For 13 crystals of 5 elements, the table reports the band gap, density and effective electron mass. All entries come from PBE calculations that we run in VASP 6.6.1.

| crystal | structure | band gap (eV) | density (g/cm³) | electron mass (mₑ) |
|---|---|---|---|---|
| BaSrLi2B6S12 | P1 | 2.816 | 2.311 | 1.70 |
| Al8In2SbAs4P5 | Cm | 0.850 | 3.575 | 0.35 |
| Cs2LiSbI4Br2 | Pm | 0.495 | 3.924 | 0.20 |
| Cs2InBiBr5Cl | I4mm | 0.949 | 4.049 | 0.20 |
| YScAl8In2N12 | Cm | 2.460 | 4.245 | 0.29 |
| Si2GeSn2CN8 | Pm | 1.046 | 4.805 | 0.32 |
| YSc2AlIn2N6 | Cm | 1.667 | 4.838 | 0.31 |
| MgIn2Cd2SiO8 | Cm | 1.046 | 5.739 | 0.23 |
| BaSrTiSnO6 | Pmm2 | 2.421 | 5.934 | 0.55 |
| BaSrZrHfO6 | Pmmm | 3.401 | 6.697 | 0.51 |
| BaSrZrHfO6 | P2/m | 3.350 | 6.733 | 0.52 |
| Hf4Si2GeSnO16 | P-4m2 | 3.523 | 7.136 | 0.69 |
| Ba2Hf4SnPbO12 | Pmm2 | 3.297 | 8.523 | 1.02 |

The band gap and the density follow a common trend: where the band gap is larger, the density is usually higher too. One exception is BaSrLi2B6S12: its band gap is larger than that of Si2GeSn2CN8 (2.816 eV against 1.046 eV), yet its density is lower (2.311 g/cm³ against 4.805 g/cm³). The 4 crystals that contain hafnium have a mean density of 7.272 g/cm³, and the remaining ones a mean density of 4.380 g/cm³.